The table below lists the elastic constant C44 and elastic constant C11 of 11 crystals of three elements, all calculated with PET-OMAD-S in UPET 0.3.1.

| crystal | structure | C44 (GPa) | C11 (GPa) |
|---|---|---|---|
| Na4MgAg | I422 | 7 | 17.04 |
| CsKS2 | P-62m | 14 | 27.78 |
| KMgSb | P4/nmm | 11 | 50.95 |
| Sr3SnO | Pm-3m | 39 | 89.40 |
| BaWO4 | I4_1/a | 26 | 93.95 |
| AlIn3N4 | P3m1 | 48 | 216.85 |
| NiAsS | P2_13 | 57 | 224.12 |
| Mg2HgO3 | I4/mmm | 50 | 251.20 |
| Sc4In3N7 | R3m | 98 | 369.99 |
| TaNb2C3 | P-3m1 | 179 | 462.09 |
| WSeO6 | P4/mmm | 76 | 502.44 |

Crystals with a higher elastic constant C44 tend to have a higher elastic constant C11 as well. One deviation concerns CsKS2 and KMgSb, where the elastic constant C44 is higher for CsKS2 (14 GPa, compared with 11 GPa for KMgSb) but the elastic constant C11 of CsKS2 (27.78 GPa) is lower than that of KMgSb (50.95 GPa).